### Calculated maximum gap near the Fermi level, distance to the site's neighbours and change in volume per atom for zinc-doped crystals

In this exercise we look at 7 zinc-doped crystals. Their maximum gap near the Fermi level, distance to the site's neighbours and change in volume per atom were calculated with r2SCAN, using the unnamed plane-wave code, and are listed in the table.

```
crystal      crystal structure                                                             defect  max. gap near the Fermi level (eV)  mean distance to neighbours (Å)  change in volume (%)
Ag3Br2Cl                 P-3m1                                         Zn-doped, cell of 24 atoms                                0.95                            2.711                −0.378
GaCuTe2                  I-42d                                         Zn-doped, cell of 32 atoms                                0.78                            2.634                −0.405
Tl3AsSe3                   R3m                                         Zn-doped, cell of 28 atoms                                0.92                            2.447                −0.647
Al4Ga2As3P3               P3m1                                         Zn-doped, cell of 48 atoms                                1.42                            2.400                −0.108
AlGaIn2P4                   Cm  Zn-doped, −2% biaxial strain in the (001) plane, cell of 32 atoms                                1.63                            2.358                 0.177
ScAl2InO6                   R3                                         Zn-doped, cell of 40 atoms                                3.91                            2.059                 1.955
BN                 zinc blende                                         Zn-doped, cell of 54 atoms                                4.47                            1.809                 3.045
```

- A larger change in volume per atom mostly goes with a larger maximum gap near the Fermi level in this table.
- Compare Zn-doped GaCuTe2 with Zn-doped Tl3AsSe3. The change in volume per atom of Zn-doped GaCuTe2 is larger (−0.405 % against −0.647 %), while its maximum gap near the Fermi level is smaller (0.78 eV against 0.92 eV).
- Of all the crystals listed, Zn-doped BN has the largest change in volume per atom (3.045 %) and Zn-doped Tl3AsSe3 the smallest (−0.647 %).